Crystals that contain carbon and their formation energy, mean nearest-neighbour distance and density

Below are formation energy, mean nearest-neighbour distance and density of 17 crystals that contain carbon, calculated with r2SCAN+rVV10 using the unnamed code.

```
crystal            formation energy (eV/atom)  mean nearest-neighbour distance (Å)  density (g/cm³)
Ti4CN3 (Pm-3m)                        -1.8173                                2.123             5.32
CO2 (R-3c)                            -1.3975                                1.161             1.81
Ti2CO2 (I4/mmm)                       -1.3361                                2.041             3.69
TiTaC2 (P4/mmm)                       -0.9716                                2.192             9.90
TiTaNb2C4 (P2/m)                      -0.8374                                2.206             8.81
Si6GeC7 (R3m)                         -0.2561                                1.889             3.67
HfSiC2 (Cm)                           -0.2032                                1.960             7.49
ZrHfSi2C4 (Cm)                        -0.1856                                1.958             6.10
In2Co6CN (Fm-3m)                      -0.0136                                2.066             9.08
H2SeC6S2Cl2 (P-1)                      0.1034                                1.436             2.36
CoPd5C2 (C2)                           0.2094                                1.964            10.34
AuPd5C2 (C2)                           0.2525                                2.062            11.71
SiGe3C2 (P3m1)                         0.4301                                1.976             4.88
NbSi2C3 (P3m1)                         0.4457                                1.851             4.70
Si4Ge4Pb3C3 (R3m)                      0.4974                                2.229             6.60
GePb5C4 (R3m)                          1.2428                                2.333             9.26
CO2 (fluorite)                         2.4144                                1.926             3.32
```

As a rule, the entries with a higher density are also those with a larger mean nearest-neighbour distance. CoPd5C2 and Si4Ge4Pb3C3 go against this: CoPd5C2 has the higher density of the two (10.34 g/cm³ against 6.60 g/cm³), yet its mean nearest-neighbour distance is smaller, 1.964 Å against 2.229 Å. The tendency also fails for ZrHfSi2C4 and Ti2CO2. Although ZrHfSi2C4 has the higher density of the two (6.10 g/cm³ versus 3.69 g/cm³), its mean nearest-neighbour distance is smaller: 1.958 Å against 2.041 Å.